This table collects calculated Poisson's ratio and volume per atom for 11 crystals of space group P2/m, obtained with MACE-MPA-0 in MACE 0.3.16.

| crystal | Poisson's ratio | volume per atom (Å³) |
|---|---|---|
| Ni3Cu2Ag3Sn4 | 0.3812 | 17.827 |
| In4Co7Au | 0.3490 | 14.486 |
| MnFe3 | 0.2191 | 11.357 |
| Pb4TeSeSO | 0.3123 | 28.307 |
| TaNb2Re | 0.3598 | 17.202 |
| Mg4SiSnO8 | 0.2427 | 10.406 |
| NaW2S4 | 0.1902 | 19.081 |
| HfTiNb2N4 | 0.3222 | 10.821 |
| CoRu | 0.2597 | 12.498 |
| IrMo3O8 | 0.3537 | 11.908 |
| ZrTa2NbN4 | 0.4136 | 11.300 |

Within this table, the Poisson's ratio cannot be read from the volume per atom. The Poisson's ratio ranges from 0.1902 for NaW2S4 to 0.4136 for ZrTa2NbN4.